## Table of volume per atom and density for crystals with the bcc structure

Here you'll find 16 crystals with the bcc structure. For each, the volume per atom and density were calculated with rev-vdW-DF2 in VASP.

| crystal | volume per atom (Å³) | density (g/cm³) |
|---|---|---|
| Sn | 27.2 | 7.25 |
| Co | 10.7 | 9.11 |
| Ag | 17.3 | 10.34 |
| Mn | 10.6 | 8.57 |
| Nb | 18.0 | 8.57 |
| Ru | 13.9 | 12.04 |
| Li | 20.4 | 0.56 |
| Mo | 15.6 | 10.25 |
| Ta | 18.0 | 16.73 |
| Rb | 85.6 | 1.66 |
| Fe | 11.1 | 8.39 |
| V | 13.2 | 6.42 |
| Cu | 11.8 | 8.97 |
| Cr | 11.2 | 7.69 |
| W | 15.8 | 19.30 |
| Si | 14.9 | 3.14 |

Sorting by density doesn't bring the volume per atom into any clear order here. The relation used throughout is density = mean atomic mass / volume per atom, times 1.6605 to go from u per Å³ to g/cm³. At 85.6 Å³, the volume per atom of Rb is the largest volume per atom here. The smallest volume per atom is that of Mn, at 10.6 Å³.